The following table gives calculated elastic constant C12, mean nearest-neighbour distance, formation energy and transverse speed of sound for 17 crystals that contain lithium. The calculations used MACE-MPA-0+D3(BJ) and were carried out in MACE 0.3.16.

| crystal | C12 (GPa) | mean nearest-neighbour distance (Å) | formation energy (eV/atom) | transverse speed of sound (km/s) |
|---|---|---|---|---|
| LiAuO (I4/mmm) | 79.45 | 1.99 | -1.08 | 1.83 |
| Li3NbTe3Se (R3m) | 9.70 | 2.54 | -0.68 | 1.33 |
| LiGaSe2 (I-42d) | 28.08 | 2.44 | -0.94 | 2.11 |
| SrLi4N2 (I4_1/amd) | 13.85 | 2.03 | -0.58 | 3.24 |
| Li2TiTeO6 (R3) | 60.78 | 1.93 | -2.23 | 4.48 |
| Li2TaNbO6 (R-3) | 61.58 | 1.98 | -2.78 | 4.04 |
| Li4Ga3InSe8 (R3m) | 29.43 | 2.41 | -0.83 | 1.79 |
| NaLiTa2O6 (R3) | 56.77 | 1.99 | -2.87 | 3.34 |
| Li2PtH4 (I4/mmm) | -1.66 | 1.81 | -0.49 | 1.73 |
| Li8SnO6 (P6_3cm) | 61.98 | 1.95 | -2.03 | 3.87 |
| Li4GaIn3Se8 (R3m) | 32.03 | 2.46 | -0.83 | 1.75 |
| LiLaSn2O6 (Fm-3m) | 87.00 | 2.18 | -2.22 | 3.74 |
| LiTaO3 (R3c) | 54.31 | 1.94 | -2.93 | 3.48 |
| Li2MgO2 (P-3m1) | 73.66 | 1.97 | -2.39 | 5.54 |
| LiInS2 (R-3m) | 47.12 | 2.62 | -1.04 | 3.14 |
| NaLiTa2O6 (Fm-3m) | 77.14 | 2.14 | -2.79 | 3.95 |
| RbLiTa2O6 (Fm-3m) | 81.49 | 2.16 | -2.76 | 4.02 |

Of the crystals listed, LiLaSn2O6 has the highest elastic constant C12 (87.00 GPa) and Li2PtH4 has the lowest elastic constant C12 (-1.66 GPa). The table shows a positive tendency between elastic constant C12 and transverse speed of sound. A higher elastic constant C12 mostly comes with a higher transverse speed of sound.

LiAuO and Li2TiTeO6 go against this tendency. The elastic constant C12 of LiAuO (79.45 GPa) is higher than that of Li2TiTeO6 (60.78 GPa), yet its transverse speed of sound (1.83 km/s) is lower than the transverse speed of sound of Li2TiTeO6 (4.48 km/s). A second exception is LiLaSn2O6, which has a higher elastic constant C12 than Li2TaNbO6 (87.00 GPa against 61.58 GPa), yet its transverse speed of sound is lower than that of Li2TaNbO6 (3.74 km/s against 4.04 km/s). Averaged over the 10 crystals that contain oxygen, the elastic constant C12 is 69.42 GPa, compared with 22.65 GPa for the remaining crystals.